The table below lists the minimum optical phonon frequency, isotopically pure lattice thermal conductivity at 300 K, minimum direct gap and volume per atom of 10 crystals of space group Imm2, all of which I calculated with PBEsol in the unnamed plane-wave code.

```
crystal    min. optical phonon at Γ (cm⁻¹)  lattice thermal conductivity at 300 K, single isotopes (W/(m K))  minimum direct gap (eV)  volume per atom (Å³)
Ga2InN3                             125.45                                                             86.98                    0.686                12.613
Al2Ga3P5                             83.46                                                             39.15                    1.483                20.261
Ga2InP3                              75.97                                                             46.33                    1.206                21.740
AlGaInP3                             73.69                                                             31.45                    1.418                21.879
Al2Ga3As5                            63.52                                                             28.52                    0.968                22.738
Zn2CdSe3                             49.45                                                              7.83                    0.872                24.118
Ga2Se3                               45.06                                                              5.63                    0.630                24.425
Al5Sb3As2                            55.92                                                             27.57                    0.892                26.475
Al2Ga3Sb5                            47.26                                                             29.16                    0.527                28.794
MgCd2Te3                             35.95                                                              4.61                    1.194                33.884
```

As far as I can see, the volume per atom tends to be smaller where the minimum optical phonon frequency is higher, with some exceptions. I noticed at least one case that does not fit. With 55.92 cm⁻¹, the minimum optical phonon frequency of Al5Sb3As2 is higher than the 49.45 cm⁻¹ of Zn2CdSe3, but the volume per atom of Al5Sb3As2 is larger, at 26.475 Å³ against 24.118 Å³. For Al2Ga3P5 83.46 cm⁻¹, Al2Ga3As5 63.52 cm⁻¹, Al2Ga3Sb5 47.26 cm⁻¹, where only one element changes down a group, I found that the minimum optical phonon frequency goes down with each step.